Calculated density and band gap for crystals that contain oxygen

This section looks at 7 crystals that contain oxygen. For each of them, the density and band gap were calculated with PBE+D3(BJ), using VASP.

```
crystal	structure	density (g/cm³)	band gap (eV)
SnO2	P-3m1	6.11	1.86
BaO	rock salt	5.90	2.04
SnO	CsCl type	7.50	0.00
H14C4N10Cl2O	P1	1.49	4.13
LaTaNO2	Imma	9.25	0.00
SiO2	P4_12_12	2.42	5.65
MgH16Cl2O8	P1	1.30	3.78
```

The highest density is found for LaTaNO2 and the lowest for MgH16Cl2O8, with values of 9.25 g/cm³ and 1.30 g/cm³. On the whole, the band gap tends to be smaller where the density is higher. An exception is SiO2: its density is higher than that of MgH16Cl2O8 (2.42 g/cm³ against 1.30 g/cm³), yet its band gap is larger (5.65 eV against 3.78 eV).